# Table of density and formation energy for crystals of space group R3m

Below are 6 crystals of space group R3m with their density and formation energy. All values were calculated with WC using SIESTA 5.4.2.

| crystal | density (g/cm³) | formation energy (eV/atom) |
|---|---|---|
| MgIn3Pt2 | 9.79 | -0.50 |
| ZrWSiN | 9.32 | -0.65 |
| Zr2Nb2RuN5 | 8.21 | -1.39 |
| CuSbSeO | 6.22 | -0.40 |
| AlSb6As3P4 | 4.40 | 0.15 |
| Si9C | 2.40 | 0.19 |

The tendency is clear but not strict: a higher formation energy usually means a lower density. MgIn3Pt2 and Zr2Nb2RuN5 do not fit. The formation energy is higher for MgIn3Pt2 (-0.50 eV/atom against -1.39 eV/atom), while the density of MgIn3Pt2 is higher (9.79 g/cm³ against 8.21 g/cm³). The highest density in the table belongs to MgIn3Pt2 (9.79 g/cm³), the lowest to Si9C (2.40 g/cm³).